For 15 crystals of space group P4/mcc, formation energy and band gap were computed with VASP 6.6.1 at the PBEsol level and are collected below. Unlike the other columns, the mean atomic mass comes from the formula alone.

```
crystal,formation energy (eV/atom),band gap (eV),mean atomic mass (u)
SbTe4,0.0452,0.0,126
Nb4NiSn,-0.0485,0.0,92
NbTe4,-0.3426,0.0,121
Hf4AlGa,-0.3454,0.0,135
Nb4NiSi,-0.4002,0.0,76
Zr4AuP,-0.7693,0.0,99
Sr2GaSbO6,-2.3193,1.2,46
Sr2MgWO6,-2.7701,1.6,48
Mg2ZrTiO6,-2.8196,2.5,28
Sr2ZrSnO6,-2.8862,3.4,48
Sr2HfSnO6,-2.9345,3.6,57
La2AlGaO6,-3.1249,3.4,47
Ca2ZrTiO6,-3.2858,2.8,32
Sr2ZrTiO6,-3.3236,2.6,41
Sr2HfTiO6,-3.3778,2.7,50
```

A higher formation energy mostly goes with a smaller band gap, though not in every case. This does not hold for Sr2HfSnO6 and Sr2HfTiO6: Sr2HfSnO6 has the higher formation energy (-2.9345 eV/atom against -3.3778 eV/atom), but its band gap is larger (3.6 eV against 2.7 eV).

The trend is also broken by Sr2ZrSnO6, whose formation energy (-2.8862 eV/atom) is higher than that of Sr2ZrTiO6 (-3.3236 eV/atom) but whose band gap (3.4 eV) is larger than the 2.6 eV found for Sr2ZrTiO6. Crystals that contain oxygen (9 in total) have a mean formation energy of -2.9824 eV/atom, against -0.3101 eV/atom for the others. Formation energies range from -3.3778 eV/atom for Sr2HfTiO6 to 0.0452 eV/atom for SbTe4. Formation energy decreases monotonically along Mg2ZrTiO6 -2.8196 eV/atom, Ca2ZrTiO6 -3.2858 eV/atom, Sr2ZrTiO6 -3.3236 eV/atom, where a single element moves down its group.